The table below lists the maximum atomic spin moment and density of states near the Fermi level of 7 point defects in crystals that contain vanadium. All values were calculated with r2SCAN in GPAW 26.7.0.

```
crystal   crystal structure                                            defect  max. spin moment of an atom (μB)  DOS within 0.4 eV of the Fermi level (states/eV per atom)
VCrSiC                  R3m                                            25% Ta                              2.46                                                      0.514
TaNbV2O8               Cmm2  Nb-on-V antisite (site 2 of 2), cell of 24 atoms                              2.16                                                      0.270
VO2                P4_2/mnm                                             25% W                              1.63                                                      0.360
VPt3                 I4/mmm                                          16.7% Au                              1.45                                                      0.752
TaNb2VO8               Cmm2        Nb vacancy (site 2 of 2), cell of 23 atoms                              1.15                                                      0.204
VPbO3                  P4mm                                           16.7% N                              0.93                                                      0.072
VMoO5                  P4/n                                             10% N                              0.87                                                      0.047
```

On the whole, the density of states near the Fermi level increased with the maximum atomic spin moment, so that crystals with a larger maximum atomic spin moment mostly had a higher density of states near the Fermi level. An exception to this tendency was the Nb-on-V antisite in TaNbV2O8: its maximum atomic spin moment was larger than that of VPt3 with 16.7% Au (2.16 μB against 1.45 μB), yet its density of states near the Fermi level was lower (0.270 states/eV per atom against 0.752 states/eV per atom). Of the crystals in the table, VPt3 with 16.7% Au had the highest density of states near the Fermi level, at 0.752 states/eV per atom, and VMoO5 with 10% N the lowest, at 0.047 states/eV per atom.